Each row of the table is one of 13 point defects in crystals that contain silicon, and the columns give its defect formation energy, outward shift of the neighbours and maximum shift of a host atom. The numbers were calculated in UPET with PET-OMat-S.

```
crystal,crystal structure,defect,defect formation energy (eV),mean outward shift of neighbours (Å),max. shift of a host atom (Å)
Si7C,P-43m,"Si vacancy (next to 1 C), cell of 31 atoms",2.165,0.40,0.4
Si3Ge,Cm,"Si vacancy (site 6 of 9), cell of 23 atoms",2.988,0.18,0.8
CoNi2Si6,P-3m1,"Si-on-Ni antisite, cell of 36 atoms",3.315,0.12,0.1
HfSiC2,P6_3mc,"Hf vacancy, cell of 31 atoms",7.402,0.05,0.3
Si2Ge3,R-3m,"Ge-on-Si antisite (next to 4 Ge), cell of 30 atoms",0.014,0.05,0.0
Si5Ge2,Cm,"Ge-on-Si antisite (site 9 of 10), cell of 28 atoms",-0.022,0.04,0.0
Si4Ge3Sn,P3m1,"Ge-on-Si antisite (next to 1 Ge and 3 Sn), cell of 32 atoms",-0.057,0.04,0.0
Ni3IrSi2Ge2,I4mm,"Ir-on-Ni antisite (next to 4 Ge and 2 Si), cell of 32 atoms",0.162,0.03,0.1
Si5C,I-4m2,"C vacancy, cell of 53 atoms",2.033,0.00,0.3
TiSi,Cmmm,"Si-on-Ti antisite, +0.8% biaxial strain in the (010) plane, cell of 32 atoms",0.195,-0.01,0.2
TiTaSi4,P2_1/m,"Si vacancy (site 4 of 4), cell of 23 atoms",0.894,-0.02,0.1
Ni4SiGe3,Pm,"Ni vacancy (site 4 of 4), cell of 31 atoms",1.249,-0.04,0.2
Si4Ge3C,P-43m,"C-on-Si antisite, cell of 64 atoms",2.310,-0.38,0.4
```

Across the table, a larger maximum shift of a host atom tends to go with a higher defect formation energy. The C vacancy in Si5C and the Si-on-Ni antisite in CoNi2Si6 are an example where the tendency fails: the maximum shift of a host atom of the C vacancy in Si5C is larger (0.3 Å against 0.1 Å), and still its defect formation energy, 2.033 eV, is lower than the 3.315 eV found for the Si-on-Ni antisite in CoNi2Si6.

Only neutral defects are included, and the energies assume atoms are exchanged with the pure elements.